**Computed work function and density of states near the Fermi level, films that contain silver**

The table below gives calculated work function and density of states near the Fermi level for 10 films that contain silver, obtained with r2SCAN+SOC as implemented in the unnamed plane-wave code. Before these calculations, all geometries had been optimised using r2SCAN.

| crystal | crystal structure | film | work function (eV) | DOS within 0.2 eV of the Fermi level (states/eV per atom) |
|---|---|---|---|---|
| Ag4TeSe5(110) | I4/m | 12.3 Å | 5.0 | 0.5 |
| AgAu3(100) | I4/mmm | 6.1 Å | 4.9 | 0.3 |
| AgSnBi(10-11) | R-3m | 11.5 Å | 4.4 | 0.4 |
| Ag8Au(110) | I4/mmm | 18.2 Å | 4.2 | 0.3 |
| In2Ag(100) | I4/mcm | 13.6 Å | 4.1 | 0.4 |
| Ag2Mo3(100) | C2/m | 20.4 Å | 4.0 | 0.6 |
| ZrAg5(110) | P4/mmm | 8.3 Å | 4.0 | 0.6 |
| BaMgAgGe2(100) | I-4m2 | 6.8 Å | 3.5 | 0.5 |
| Th2Ag(101) | I4/mcm | 11.3 Å | 3.3 | 1.3 |
| YMgAg(10-10) | P-62m | 19.6 Å | 3.2 | 0.9 |

Crystals with a larger work function generally have a lower density of states near the Fermi level, although the pattern is not without exceptions. Ag4TeSe5(110) and Ag8Au(110) go against this tendency. The work function of Ag4TeSe5(110) is larger (5.0 eV compared with 4.2 eV), but its density of states near the Fermi level, at 0.5 states/eV per atom, is higher than the 0.3 states/eV per atom of Ag8Au(110).